**Effective hole mass and mean nearest-neighbour distance of crystals that contain sulfur**

This table lists the effective hole mass and mean nearest-neighbour distance of 8 crystals that contain sulfur, which I calculated with RPBE+D3 in VASP 6.6.1. The mean atomic mass follows from the chemical formula alone, so it is not a computed result.

| crystal | structure | hole mass (mₑ) | mean atomic mass (u) | mean nearest-neighbour distance (Å) |
|---|---|---|---|---|
| Bi2TeSeS | Pm | 0.276 | 131.32 | 2.91 |
| Bi2SeS2 | P2/m | 0.367 | 112.21 | 2.82 |
| Ag3Bi2SbS6 | P-3m1 | 0.293 | 87.97 | 2.80 |
| In2SeS | Pmn2_1 | 0.431 | 85.17 | 2.60 |
| AlGaIn2S6 | P-6m2 | 0.914 | 51.87 | 2.46 |
| MgZn2CdS4 | Pm | 0.550 | 49.46 | 2.38 |
| Al4SeS3 | P-6m2 | 0.652 | 35.38 | 2.36 |
| Al4SeS3 | P-3m1 | 0.647 | 35.38 | 2.36 |

The mean atomic mass and the effective hole mass tend to run against each other: where the mean atomic mass is higher, the effective hole mass is mostly smaller. AlGaIn2S6 has a higher mean atomic mass than Al4SeS3 (P-3m1) (51.87 u against 35.38 u), yet its effective hole mass is larger (0.914 mₑ against 0.647 mₑ).

For the 3 crystals that contain aluminium, the effective hole mass averages 0.738 mₑ, against 0.383 mₑ for the remaining ones. The effective hole mass ranges from 0.276 mₑ for Bi2TeSeS up to 0.914 mₑ for AlGaIn2S6.